Table of density and mean nearest-neighbour distance for crystals that contain lead

The table contains 11 crystals that contain lead together with their density and mean nearest-neighbour distance, which were calculated with MACE-MPA-0 in MACE 0.3.16. The mean atomic mass in the table was not a result of the calculations but followed directly from the formula of each crystal.

```
crystal       structure  mean atomic mass (u)  density (g/cm³)  mean nearest-neighbour distance (Å)
TaFePb2O6          C2/m                 74.72              9.3                               2.1404
SrMgNb2Pb2O9      P-3m1                 57.08              7.0                               2.1429
BaSrRuPbO6          I-4                 62.92              6.8                               2.1586
ScPb2SbO6         Fm-3m                 67.71              8.2                               2.1909
HfPbO3           I4/mcm                 86.74             10.1                               2.2104
GeSnPb8C6         F-43m                120.06              8.7                               2.4264
Mg4SnPbP4         I-42m                 54.70              4.2                               2.7166
MgZnPb2Sb4          I-4                123.89              5.9                               2.7405
BaSn2PbS4          C2/m                 88.77              5.2                               2.8813
Cs2BaPbCl6       P4/mmm                 82.30              3.3                               3.1513
CsPbI3             Cmcm                144.16              4.9                               3.4060
```

The density ranged from 3.3 g/cm³ for Cs2BaPbCl6 to 10.1 g/cm³ for HfPbO3. I found that a larger mean nearest-neighbour distance usually went together with a lower density. An exception to this was HfPbO3: its mean nearest-neighbour distance (2.2104 Å) was larger than that of SrMgNb2Pb2O9 (2.1429 Å), but its density (10.1 g/cm³) was higher than that of SrMgNb2Pb2O9 (7.0 g/cm³). GeSnPb8C6 and BaSrRuPbO6 likewise went against the tendency. In our results GeSnPb8C6 showed the larger mean nearest-neighbour distance (2.4264 Å versus 2.1586 Å) together with a higher density (8.7 g/cm³ versus 6.8 g/cm³). For the 5 crystals that contain oxygen, the mean density came to 8.3 g/cm³, compared with 5.4 g/cm³ for all the others.